Volumes per atom across crystals of space group P4/mmm

The table below covers 17 crystals of space group P4/mmm. The volumes per atom in it were calculated with PET-OMat-S, using UPET 0.3.1. The mean atomic mass is set by the formula alone, and the calculations don't enter into it.

| crystal | volume per atom (Å³) | mean atomic mass (u) |
|---|---|---|
| AgPt | 16.5 | 151 |
| CsPb4As3 | 36.5 | 148 |
| AgRu | 15.8 | 104 |
| InPd5P | 15.9 | 97 |
| LiCdPd6 | 15.5 | 95 |
| PtIrSi4 | 15.9 | 83 |
| Ga2TeS | 22.6 | 75 |
| YGa5Co | 17.5 | 71 |
| Mn2GaRh | 14.2 | 71 |
| CaMgHf2P4 | 19.4 | 68 |
| TiMn2Co4Sb | 13.0 | 64 |
| Sr2ZrPbO6 | 15.1 | 57 |
| Mn3Zn2Al | 13.4 | 54 |
| TiVFe2 | 12.4 | 53 |
| Sr2CrAgO4 | 14.9 | 50 |
| NbVC2 | 10.4 | 42 |
| LiScCu2O4 | 10.4 | 30 |

There's a tendency here. Where the volume per atom is larger, the mean atomic mass is usually higher as well. If you compare CaMgHf2P4 with AgRu, it goes against the trend. CaMgHf2P4 has the larger volume per atom (19.4 Å³ against 15.8 Å³), and still its mean atomic mass (68 u) is lower than that of AgRu (104 u).